Computed maximum atomic spin moment and gap between filled and empty levels of point defects in crystals that contain zinc

We calculate the maximum atomic spin moment and gap between filled and empty levels of 7 point defects in crystals that contain zinc with LDA in CP2K and collect the values in the table below. The structures come from a prior relaxation with HSE06.

<table>
<tr><th>crystal</th><th>crystal structure</th><th>defect</th><th>max. spin moment of an atom (μB)</th><th>gap between filled and empty levels (eV)</th></tr>
<tr><td>ZnN6</td><td>C2</td><td>N vacancy (site 6 of 8), cell of 41 atoms</td><td>0.41</td><td>0.66</td></tr>
<tr><td>KZn2BBr2O3</td><td>R32</td><td>As-doped, cell of 36 atoms</td><td>0.66</td><td>0.45</td></tr>
<tr><td>ZnCN2</td><td>I-42d</td><td>Ga-doped, cell of 48 atoms</td><td>0.57</td><td>0.30</td></tr>
<tr><td>ZnAlNO</td><td>Pca2_1</td><td>C-doped, cell of 32 atoms</td><td>0.56</td><td>0.21</td></tr>
<tr><td>ZnGeO3</td><td>Pnma</td><td>P-doped, cell of 40 atoms</td><td>0.61</td><td>0.21</td></tr>
<tr><td>ZnS</td><td>P6_3mc</td><td>Sb-doped, cell of 36 atoms</td><td>0.68</td><td>0.19</td></tr>
<tr><td>ZnAg2I4</td><td>Pmn2_1</td><td>Ga-doped, cell of 28 atoms</td><td>0.31</td><td>0.05</td></tr>
</table>

Sb-doped ZnS has the largest maximum atomic spin moment in the table, 0.68 μB, and Ga-doped ZnAg2I4 the smallest, 0.31 μB. Sorting by the gap between filled and empty levels leaves the maximum atomic spin moment without any clear pattern. Averaged over the 3 crystals that contain oxygen, the maximum atomic spin moment is 0.61 μB. The remaining crystals average 0.49 μB.